For 9 crystals that contain selenium, density, volume per atom, degree of spin polarisation near the Fermi level and formation energy were computed with VASP at the PBEsol level and are collected below.

```json
[
  {"crystal": "La2CoP2Se (P-6m2)", "density (g/cm³)": 4.467, "volume per atom (Å³)": 29.59, "degree of spin polarisation (%)": 94.1, "formation energy (eV/atom)": -0.64},
  {"crystal": "KMnSe2 (R3m)", "density (g/cm³)": 4.472, "volume per atom (Å³)": 23.39, "degree of spin polarisation (%)": 95.9, "formation energy (eV/atom)": -0.68},
  {"crystal": "VAlSe3 (R32)", "density (g/cm³)": 5.269, "volume per atom (Å³)": 19.85, "degree of spin polarisation (%)": 98.2, "formation energy (eV/atom)": -0.70},
  {"crystal": "Ti2FeSeO3 (Cm)", "density (g/cm³)": 5.422, "volume per atom (Å³)": 12.19, "degree of spin polarisation (%)": 88.8, "formation energy (eV/atom)": -2.00},
  {"crystal": "VGaSe4 (Cmmm)", "density (g/cm³)": 5.617, "volume per atom (Å³)": 21.51, "degree of spin polarisation (%)": 34.7, "formation energy (eV/atom)": -0.35},
  {"crystal": "Co3Si2SeS (R3m)", "density (g/cm³)": 6.389, "volume per atom (Å³)": 12.77, "degree of spin polarisation (%)": 5.1, "formation energy (eV/atom)": -0.31},
  {"crystal": "TiTlSeO (Pmm2)", "density (g/cm³)": 6.500, "volume per atom (Å³)": 22.18, "degree of spin polarisation (%)": 19.6, "formation energy (eV/atom)": -1.32},
  {"crystal": "V3Sb2Se3 (P-62m)", "density (g/cm³)": 6.756, "volume per atom (Å³)": 19.46, "degree of spin polarisation (%)": 52.4, "formation energy (eV/atom)": -0.19},
  {"crystal": "Mn3Se2 (P4mm)", "density (g/cm³)": 7.112, "volume per atom (Å³)": 15.07, "degree of spin polarisation (%)": 30.0, "formation energy (eV/atom)": -0.15}
]
```

Among all entries, VAlSe3 has the highest degree of spin polarisation near the Fermi level at 98.2 %, while Co3Si2SeS has the lowest at 5.1 %. The data show a tendency for density to be lower where degree of spin polarisation near the Fermi level is higher. This does not hold for VAlSe3 and La2CoP2Se: VAlSe3 has the higher degree of spin polarisation near the Fermi level (98.2 % against 94.1 %), but its density is higher (5.269 g/cm³ against 4.467 g/cm³).